**Calculated effective hole mass, band gap, density and maximum atomic spin moment of crystals of four elements**

The effective hole mass, band gap, density and maximum atomic spin moment of 8 crystals of four elements were calculated with PBEsol+U in SIESTA 5.4.2, and the results are collected in the following table.

| crystal | hole mass (mₑ) | band gap (eV) | density (g/cm³) | max. spin moment of an atom (μB) |
|---|---|---|---|---|
| RbKMnF4 (I4mm) | 1.09 | 2.72 | 3.560 | 4.65 |
| KNaMnF4 (I4mm) | 1.10 | 2.19 | 2.955 | 4.63 |
| KMnTlF4 (I4mm) | 1.11 | 2.20 | 5.278 | 4.65 |
| CsKMnF4 (I4mm) | 1.12 | 2.99 | 4.003 | 4.66 |
| HfNiBi2O6 (R3) | 1.21 | 2.48 | 9.525 | 1.74 |
| ScFeBi2O6 (R3) | 1.37 | 2.00 | 7.873 | 4.19 |
| ZnCdCu2F8 (I422) | 1.62 | 2.77 | 5.561 | 0.76 |
| NiSnBi2O6 (R3) | 2.31 | 2.36 | 8.752 | 1.73 |

- Effective hole mass and density are positively correlated in this set: crystals whose effective hole mass is larger mostly have a higher density.
- This does not apply to every pair. ZnCdCu2F8 has a larger effective hole mass than HfNiBi2O6 (1.62 mₑ and 1.21 mₑ) and nevertheless a lower density (5.561 g/cm³ and 9.525 g/cm³).
- The density ranges from 2.955 g/cm³ for KNaMnF4 to 9.525 g/cm³ for HfNiBi2O6.